## Minimum direct gaps across a set of crystals that contain germanium

The following table summarises calculated minimum direct gaps for 8 crystals that contain germanium, obtained with SCAN in VASP. All structures entering these calculations had previously been relaxed with r2SCAN. The column for the mean atomic mass requires no calculation, as its values are determined by the chemical formula alone.

| crystal | structure | minimum direct gap (eV) | mean atomic mass (u) |
|---|---|---|---|
| LaGeNO2 | I2_12_12_1 | 0.375 | 52 |
| Si3Ge2 | Imm2 | 0.604 | 46 |
| Zr2GeO6 | I4/mmm | 0.714 | 39 |
| SiGe | wurtzite | 0.773 | 50 |
| HfGe4SnO8 | P2/m | 1.955 | 51 |
| La3AgGeS7 | P6_3 | 2.425 | 68 |
| ZrHfGeO6 | P3m1 | 2.690 | 49 |
| SiGeO4 | Pmma | 4.714 | 27 |

The two ends of the range in minimum direct gap are marked by SiGeO4, with 4.714 eV, and by LaGeNO2, with 0.375 eV. The mean atomic mass and the minimum direct gap do not appear to be related in any consistent way for these crystals.